**Table of band gaps: crystals of space group Pm that contain arsenic**

The band gaps below were calculated for 12 crystals of space group Pm that contain arsenic with PBEsol, using SIESTA. The geometries come from an earlier relaxation with PBE. Mean atomic mass comes from the formula, not from the calculations.

| crystal | band gap (eV) | mean atomic mass (u) |
|---|---|---|
| Al2BAsN4 | 1.289 | 24 |
| Zr2AsP3S12 | 1.193 | 41 |
| ZrAsPS6 | 1.105 | 43 |
| AlGa5As3P3 | 1.033 | 58 |
| Zr2As3PS12 | 0.850 | 46 |
| Al3In2As3N8 | 0.678 | 40 |
| AlGa3In4As2P6 | 0.198 | 64 |
| AlGa3Bi2As2 | 0.000 | 100 |
| AlGaIn2Sb3As | 0.000 | 96 |
| GaIn5As6 | 0.000 | 91 |
| Al2GaInSb2As2 | 0.000 | 79 |
| AlInSbAs | 0.000 | 85 |

Crystals with a higher mean atomic mass mostly have a smaller band gap. ZrAsPS6 and Al3In2As3N8 break the pattern. The mean atomic mass of ZrAsPS6 is higher (43 u against 40 u), but its band gap is larger (1.105 eV against 0.678 eV).